# Computed values of volume per atom and formation energy for crystals that contain phosphorus

Listed below are the volume per atom and formation energy of 7 crystals that contain phosphorus. None of the values is taken from experiment: each was calculated with PBEsol, with VASP used for the runs.

| crystal | volume per atom (Å³) | formation energy (eV/atom) |
|---|---|---|
| Ni6Sn2P (P-62m) | 12.92 | -0.350 |
| Al2AsP (Imm2) | 17.06 | -0.098 |
| Ti2Pb2P3F3 (Pmmm) | 17.34 | -1.359 |
| Ga7SbAs2P4 (Cm) | 21.86 | -0.314 |
| AlGa2SbP4 (P-4m2) | 22.35 | -0.130 |
| In6Sb3AsP2 (Pmm2) | 30.30 | -0.099 |
| NaIn3P2Te2 (P-4m2) | 30.92 | -0.331 |

The highest formation energy in the table is found for Al2AsP, at -0.098 eV/atom, and the lowest formation energy for Ti2Pb2P3F3, at -1.359 eV/atom. For the crystals listed here, the formation energy cannot be predicted from the volume per atom in any clear way.